Data set on crystals of two elements: formation energy and mean nearest-neighbour distance

The table below lists the formation energy and mean nearest-neighbour distance of 10 crystals of two elements, as calculated with revTPSS in VASP 6.6.1.

```
crystal           formation energy (eV/atom)  mean nearest-neighbour distance (Å)
OsP2 (Pnnm)                           -0.495                               2.2740
Ta3Pd2 (I4/mmm)                       -0.291                               2.7369
Ga4Pt (I4/mmm)                        -0.281                               2.5324
PtPb4 (Ccce)                          -0.105                               2.8588
TaAl12 (Im-3)                         -0.043                               2.7549
Ge3N4 (Fd-3m)                         -0.005                               1.9448
Ge4Sn (I-4m2)                          0.032                               2.5356
Cr3Pt (P6_3/mmc)                       0.045                               2.4600
SiSn7 (P-43m)                          0.063                               2.7144
AgW (Pmma)                             0.676                               2.6808
```

The smallest mean nearest-neighbour distance was calculated for Ge3N4, 1.9448 Å, whereas PtPb4 reaches the largest mean nearest-neighbour distance in the set, 2.8588 Å. Within this set, the formation energy cannot be inferred from the mean nearest-neighbour distance in any clear way. SiSn7 and AgW have nearly the same mean nearest-neighbour distance (2.7144 Å and 2.6808 Å) but clearly different formation energies (0.063 eV/atom and 0.676 eV/atom).